Calculations with PBEsol in Quantum ESPRESSO 7.5 gave the c-axis lattice thermal conductivity at 300 K, Poisson's ratio and elastic constant C44 of 13 crystals of space group P-4m2, which the table reports.

```
crystal  c-axis lattice thermal conductivity at 300 K (W/(m K))  Poisson's ratio  C44 (GPa)
B2SbAs                                                    200.1           0.1658        121
GaAlN2                                                     69.5           0.2594        162
GaAlP2                                                     42.2           0.2606         63
Al2AsP                                                     47.7           0.2718         55
ZnBeS2                                                     22.8           0.2753         61
AlInAs2                                                    16.4           0.2830         42
ZnCdSe2                                                     6.8           0.3413         29
HfSnC2                                                     45.6           0.3485         51
ScGaN2                                                     33.1           0.3562         60
Mg2TeS                                                      7.1           0.3588         19
Cd2TeSe                                                     4.2           0.3590         20
Cd2SeS                                                      9.4           0.3691         24
YInN2                                                      26.5           0.3761         43
```

As a tendency, the crystals with the higher elastic constants C44 have the lower Poisson's ratios. Compared with AlInAs2, ScGaN2 has a higher elastic constant C44 (60 GPa against 42 GPa) but a Poisson's ratio that is higher (0.3562 against 0.2830). This pair runs against the tendency. A further exception concerns YInN2 and Mg2TeS: YInN2 has the higher elastic constant C44 (43 GPa against 19 GPa), yet its Poisson's ratio is higher (0.3761 against 0.3588).